I calculated the density of states near the Fermi level, degree of spin polarisation near the Fermi level and maximum atomic spin moment of 14 crystals that contain iron with LDA in FLEUR MaX-R8.1 and list the results in the table below. All structures were relaxed with rev-vdW-DF2 prior to the calculations reported here.

| crystal | DOS within 0.2 eV of the Fermi level (states/eV per atom) | degree of spin polarisation (%) | max. spin moment of an atom (μB) |
|---|---|---|---|
| CrFeSe2 (P-4m2) | 0.636 | 5.7 | 1.5 |
| FeTe (P4/nmm) | 0.863 | 8.0 | 1.9 |
| NbFeTe2S2 (P-6m2) | 1.102 | 10.0 | 1.4 |
| NbFeSe4 (P-6m2) | 0.732 | 15.6 | 1.5 |
| FeTe (NiAs type) | 0.943 | 16.4 | 1.5 |
| FeCuI4 (P2/m) | 1.096 | 24.5 | 3.4 |
| TaFeTe4 (P2/m) | 0.570 | 30.4 | 0.7 |
| FeAgH4 (Cmmm) | 0.518 | 71.0 | 1.7 |
| FeTe (rock salt) | 2.342 | 75.7 | 2.4 |
| LiFeH4 (Cmmm) | 0.421 | 84.0 | 1.7 |
| FeBi2Se4 (R-3m) | 0.728 | 91.1 | 3.3 |
| FeI2 (CdI2 type) | 1.305 | 95.0 | 3.4 |
| FeCl2 (R-3m) | 0.839 | 100.0 | 3.5 |
| FeBr2 (CdI2 type) | 1.026 | 100.0 | 3.4 |

As a rule, though not without exceptions, the crystals with a higher degree of spin polarisation near the Fermi level are also those whose maximum atomic spin moment is larger. An exception is found for TaFeTe4 and FeTe (P4/nmm): the degree of spin polarisation near the Fermi level of TaFeTe4 is higher (30.4 % against 8.0 %), yet its maximum atomic spin moment is smaller (0.7 μB against 1.9 μB). In terms of maximum atomic spin moment, FeCl2 (3.5 μB) and TaFeTe4 (0.7 μB) mark the two ends of the set. The 5 crystals that contain tellurium have a mean maximum atomic spin moment of 1.6 μB, against 2.6 μB for the rest.